What follows is a table of 6 sheets that contain iron. For each, the maximum atomic spin moment and band gap come from calculations with PBE+U, carried out in GPAW. The atomic positions and cell shapes come from an earlier relaxation with PBEsol, a different method from the one used for the values themselves.

```
crystal    max. spin moment of an atom (μB)  band gap (eV)
FeClO                                 4.181            1.2
GaFeCl2O2                             4.117            2.5
GaFeBr2O2                             4.088            2.0
GaFeI2O2                              4.026            0.8
FeCoO4                                3.685            0.0
CrFeO4                                3.449            0.0
```

Crystals with a larger band gap tend to have a larger maximum atomic spin moment as well. One exception is GaFeCl2O2. Its band gap of 2.5 eV is larger than the 1.2 eV of FeClO, but its maximum atomic spin moment, at 4.117 μB, is smaller than that of FeClO, at 4.181 μB.